### Results for crystals that contain sulfur: maximum zone-centre phonon frequency without LO shift, density of states near the Fermi level and minimum optical phonon frequency

Below, the maximum zone-centre phonon frequency without LO shift, density of states near the Fermi level and minimum optical phonon frequency are listed for 9 crystals that contain sulfur. These values were obtained from calculations with PBE+D3(BJ) in VASP 6.6.1. The mean atomic mass in the table was not calculated but follows from the formula of each crystal.

| crystal | max. phonon at Γ, no LO shift (cm⁻¹) | DOS within 0.2 eV of the Fermi level (states/eV per atom) | min. optical phonon at Γ (cm⁻¹) | mean atomic mass (u) |
|---|---|---|---|---|
| PtSeS (P-6m2) | 293 | 0.58 | -208.4 | 102 |
| GaAuS2 (P3m1) | 306 | 0.50 | 17.8 | 83 |
| Nb2SeS3 (P3m1) | 388 | 0.88 | 20.7 | 60 |
| InS (P6_3/mmc) | 290 | 0.49 | 24.9 | 73 |
| HfTaSe3S (P3m1) | 336 | 0.42 | 26.7 | 105 |
| HfTiSe3S (P3m1) | 324 | 0.16 | 32.5 | 83 |
| PtSnSe2S2 (C2/m) | 316 | 0.06 | 80.5 | 89 |
| ZrSeS (R3m) | 323 | 0.18 | 99.4 | 67 |
| TaS2 (R-3m) | 379 | 0.48 | 225.2 | 82 |

A tendency can be seen for the density of states near the Fermi level to be lower where the minimum optical phonon frequency is higher. Against this tendency, TaS2 has a higher minimum optical phonon frequency than HfTiSe3S (225.2 cm⁻¹ against 32.5 cm⁻¹) and still a higher density of states near the Fermi level (0.48 states/eV per atom against 0.16 states/eV per atom). A remark on the phonon table: imaginary frequencies are shown as negative numbers. Such a frequency is taken to mean that the structure is not stable as it stands.